The table lists the maximum zone-centre phonon frequency without LO shift, static permittivity and Young's modulus of 9 crystals of four elements. All values were calculated with PBEsol in VASP.

```
crystal             max. phonon at Γ, no LO shift (cm⁻¹)  static relative permittivity  Young's modulus (GPa)
BaNa3LuSe4 (P-43m)                                   223                             8                     20
La2SnPbO6 (R-3)                                      589                            26                    108
KNaGeF6 (F-43m)                                      606                             5                     48
GaBiTeO6 (P312)                                      680                            22                    169
ScAlCu2O4 (P2/m)                                     719                            12                    161
Li2NbBiO6 (R-3)                                      752                            39                    193
Sr4TiSnO8 (C2/m)                                     788                            26                    170
Si2GeSnO8 (Imm2)                                     882                            29                    327
HfSi3Ge2N8 (C2)                                      936                            13                    238
```

In this table, Young's modulus and maximum zone-centre phonon frequency without LO shift mostly rise together. A few crystals may depart from this. An example against the trend is La2SnPbO6. Its Young's modulus of 108 GPa exceeds the 48 GPa of KNaGeF6. Its maximum zone-centre phonon frequency without LO shift of 589 cm⁻¹ is nonetheless lower than that of KNaGeF6, which is 606 cm⁻¹. The Young's modulus of Si2GeSnO8 is the highest in this set, at 327 GPa. At the other end, BaNa3LuSe4 has a Young's modulus of 20 GPa. Some of these crystals exist only on paper. Calculations of this kind do not show whether all of them can be made.